Calculated band gap and Young's modulus of crystals of space group I4/mmm

The table below holds 6 crystals of space group I4/mmm. Its columns give the band gap and Young's modulus. The values come from calculations with PBEsol in GPAW.

| crystal | band gap (eV) | Young's modulus (GPa) |
|---|---|---|
| K2MgH2F2 | 4.550 | 53 |
| K2Na2HCl3 | 3.866 | 30 |
| Ca4As2O | 1.118 | 106 |
| PdBi2 | 0.000 | 56 |
| Si | 0.000 | 114 |
| ReGe2 | 0.000 | 249 |

The Young's modulus and the band gap tend to move in opposite directions. A higher Young's modulus mostly comes with a smaller band gap. K2MgH2F2 and K2Na2HCl3 do not fit the tendency. K2MgH2F2 has a higher Young's modulus (53 GPa, against 30 GPa for K2Na2HCl3). Its band gap is larger all the same (4.550 eV, against 3.866 eV). Measured band gaps are usually larger than those from PBEsol.